Formation energy and density of states near the Fermi level across crystals that contain nickel

Here are formation energy and density of states near the Fermi level for 7 crystals that contain nickel. All values come from PBEsol calculations run in GPAW.

```
crystal,formation energy (eV/atom),DOS within 0.2 eV of the Fermi level (states/eV per atom)
NiRuGe2 (P4/mmm),-0.1918,0.50
CdNiPb8 (C222),0.0473,0.53
NiTe (P6_3/mmc),-0.1739,0.58
AlNi (P3m1),-0.2597,0.58
Co2NiCu2 (Imm2),0.1266,1.05
FeNiP4 (P2/m),-0.5587,0.19
Ni2CuAgPd2 (Amm2),0.3579,1.19
```

- Formation energy and density of states near the Fermi level tend to go up together here: where the formation energy is higher, the density of states near the Fermi level is mostly higher as well.
- Compare CdNiPb8 with AlNi: formation energy is 0.0473 eV/atom and −0.2597 eV/atom, density of states near the Fermi level is 0.53 states/eV per atom and 0.58 states/eV per atom. So CdNiPb8 has the higher formation energy but the lower density of states near the Fermi level.
- The formation energy of Ni2CuAgPd2 is highest in the table at 0.3579 eV/atom, while that of FeNiP4 is lowest at −0.5587 eV/atom.